Summary of lattice parameter a, density of states near the Fermi level and density across crystals of space group P3m1 that contain carbon

Below are 8 crystals of space group P3m1 that contain carbon with their lattice parameter a, density of states near the Fermi level and density. All values were calculated with RPBE in SIESTA. With RPBE, volumes usually come out slightly too large, so the densities are slightly underestimated.

```json
[
  {"crystal": "TiWC", "a (Å)": 3.024, "DOS within 0.2 eV of the Fermi level (states/eV per atom)": 0.315, "density (g/cm³)": 10.51},
  {"crystal": "ZrHfCN", "a (Å)": 3.238, "DOS within 0.2 eV of the Fermi level (states/eV per atom)": 0.320, "density (g/cm³)": 9.69},
  {"crystal": "Si2C", "a (Å)": 3.255, "DOS within 0.2 eV of the Fermi level (states/eV per atom)": 0.179, "density (g/cm³)": 2.86},
  {"crystal": "ZrHfAsC", "a (Å)": 3.452, "DOS within 0.2 eV of the Fermi level (states/eV per atom)": 0.680, "density (g/cm³)": 8.87},
  {"crystal": "SiSnPbC", "a (Å)": 3.548, "DOS within 0.2 eV of the Fermi level (states/eV per atom)": 0.333, "density (g/cm³)": 6.42},
  {"crystal": "Si5C", "a (Å)": 3.636, "DOS within 0.2 eV of the Fermi level (states/eV per atom)": 0.071, "density (g/cm³)": 2.44},
  {"crystal": "SnGeSiC", "a (Å)": 3.804, "DOS within 0.2 eV of the Fermi level (states/eV per atom)": 0.059, "density (g/cm³)": 4.86},
  {"crystal": "Sn5C", "a (Å)": 4.402, "DOS within 0.2 eV of the Fermi level (states/eV per atom)": 0.295, "density (g/cm³)": 5.38}
]
```

TiWC has the highest density in the table, at 10.51 g/cm³, and Si5C the lowest, at 2.44 g/cm³. In most cases a higher density goes with a higher density of states near the Fermi level, although there are exceptions. There are exceptions, such as TiWC compared with ZrHfAsC. The density is higher for TiWC, at 10.51 g/cm³ rather than 8.87 g/cm³, and yet the density of states near the Fermi level is lower, at 0.315 states/eV per atom rather than 0.680 states/eV per atom. Split the table into the 4 crystals that contain silicon and the rest, and the mean density is 4.14 g/cm³ in the first group and 8.61 g/cm³ in the second.